A computational survey of lattice parameter c and mean nearest-neighbour distance in crystals of space group I-42m that contain oxygen

I calculated the lattice parameter c and mean nearest-neighbour distance of 9 crystals of space group I-42m that contain oxygen with PBEsol+U in VASP 6.6.1 and list the results in the table below. The mean atomic mass is taken from the formula of each crystal and does not come from the computations.

```
crystal	mean atomic mass (u)	c (Å)	mean nearest-neighbour distance (Å)
MgBe3O4	14.42	7.8024	1.6968
CaBe3O4	16.39	7.0757	1.7351
Be3CoO4	18.75	7.8321	1.6950
Be3CdO4	25.43	7.8436	1.7380
Cu2SiO4	31.31	6.3217	1.7279
Be3HgO4	36.45	7.9540	1.7525
Cu2GeO4	37.67	5.9216	1.8215
Cu2SnO4	44.26	6.0065	1.9295
AlCd2AgO4	52.96	8.9193	1.9507
```

The lattice parameter c ranges from 5.9216 Å for Cu2GeO4 to 8.9193 Å for AlCd2AgO4. In these data, knowing the lattice parameter c of a crystal says little about its mean nearest-neighbour distance. Averaged over the 3 crystals that contain copper, the lattice parameter c is 6.0833 Å. The remaining crystals average 7.9045 Å. The series Cu2SiO4 6.3217 Å, Cu2GeO4 5.9216 Å, Cu2SnO4 6.0065 Å shows a lattice parameter c that changes direction along the group.